The formation energy and maximum atomic spin moment given here for 13 crystals that contain oxygen are results of PBE+U calculations carried out with VASP 6.6.1. Values of the mean atomic mass derive from the formula rather than from the calculations.

| crystal | structure | formation energy (eV/atom) | max. spin moment of an atom (μB) | mean atomic mass (u) |
|---|---|---|---|---|
| KNi4O5F | Cmmm | −1.03 | 1.71 | 33.90 |
| NaTlCo2O4 | C2/m | −1.24 | 2.71 | 51.15 |
| Fe2IrSbO6 | Cmc2_1 | −1.31 | 3.73 | 52.17 |
| NaCoBiO4 | P4_322 | −1.45 | 2.69 | 50.70 |
| NaFeS2O8 | P-3m1 | −1.92 | 4.36 | 22.58 |
| Rb2Li3MnO4 | Ibam | −1.92 | 3.71 | 31.07 |
| NiSn2B2O6 | P2_1/c | −2.03 | 1.79 | 37.61 |
| MnNi2B2O6 | Pnnm | −2.11 | 4.62 | 26.36 |
| Ni2B2O5 | P-1 | −2.15 | 1.81 | 24.33 |
| TiVMn4O8 | P1 | −2.37 | 4.60 | 31.90 |
| Na2Nb4Mn2O13 | C2/m | −2.74 | 4.59 | 35.02 |
| Mg2Ta2MnO8 | C2/c | −3.11 | 4.62 | 45.65 |
| Gd3Si2BrO8 | Ima2 | −3.55 | 6.84 | 52.56 |

The largest maximum atomic spin moment in the table is found for Gd3Si2BrO8 (6.84 μB), the smallest for KNi4O5F (1.71 μB). Where the formation energy is higher, the maximum atomic spin moment is usually smaller. Fe2IrSbO6 does not follow this tendency. Compared with NiSn2B2O6, it has the higher formation energy (−1.31 eV/atom against −2.03 eV/atom), but the larger maximum atomic spin moment (3.73 μB against 1.79 μB). Crystals that contain nickel, 4 in number, have a mean maximum atomic spin moment of 2.48 μB. For the others the mean is 4.21 μB.

It cannot be concluded from these calculations that all of the crystals can be made. Several exist only on paper.